# Volume per atom, elastic constant C12 and transverse speed of sound across crystals that contain magnesium

Here are calculated volume per atom, elastic constant C12 and transverse speed of sound for 8 crystals that contain magnesium. The calculations were done with SevenNet-0 in SevenNet.

| crystal | volume per atom (Å³) | C12 (GPa) | transverse speed of sound (km/s) |
|---|---|---|---|
| MgTe (zinc blende) | 34.51 | 30.0 | 1.807 |
| CsMgBr3 (R-3m) | 33.85 | 11.2 | 1.374 |
| Mg2SeS (P-4m2) | 25.02 | 25.2 | 2.648 |
| MgSiAs2 (I-42d) | 24.13 | 51.9 | 2.380 |
| Mg2Zn3O5 (R3m) | 12.36 | 94.0 | 3.052 |
| Li2MgPbP2O8 (P-3) | 11.20 | 62.2 | 3.040 |
| MgTiO3 (R-3c) | 10.52 | 176.0 | 4.808 |
| Mg2TiSiO6 (R3) | 9.78 | 138.8 | 4.718 |

As a rule, the higher the transverse speed of sound, the higher the elastic constant C12, although the trend is not strict. One exception is Mg2SeS: its transverse speed of sound is higher than that of MgTe (2.648 km/s against 1.807 km/s), yet its elastic constant C12 is lower (25.2 GPa against 30.0 GPa). Of all entries, MgTiO3 has the highest elastic constant C12, at 176.0 GPa, and CsMgBr3 has the lowest, at 11.2 GPa. Mean elastic constant C12: 117.8 GPa for the 4 crystals that contain oxygen, 29.6 GPa for all others.